The following table reports calculated net spin moments per atom for 7 crystals of four elements. The calculations were made with r2SCAN, and VASP was used throughout. All structures used here were first relaxed with PBE+U. Unlike the other columns, the mean atomic mass requires no calculation, being fixed by the formula.

| crystal | structure | mean atomic mass (u) | net moment per atom (μB) |
|---|---|---|---|
| RbFeRhF6 | Imma | 40 | 0.00 |
| MgMnZnO4 | Imma | 30 | 0.00 |
| Zn3Cr4Fe5O16 | C222 | 34 | 0.14 |
| MgCrFe4O8 | Imm2 | 31 | 0.26 |
| Rb2FeP2O7 | P-42_1m | 33 | 0.00 |
| SrY2FeO5 | P4/mbm | 45 | 0.44 |
| CrFe2MoO8 | C2/m | 32 | 0.67 |

The mean net spin moment per atom is 0.36 μB for the 3 crystals that contain chromium, as against 0.11 μB for the rest of the table. The values of the net spin moment per atom and those of the mean atomic mass vary independently of one another, as far as this table shows.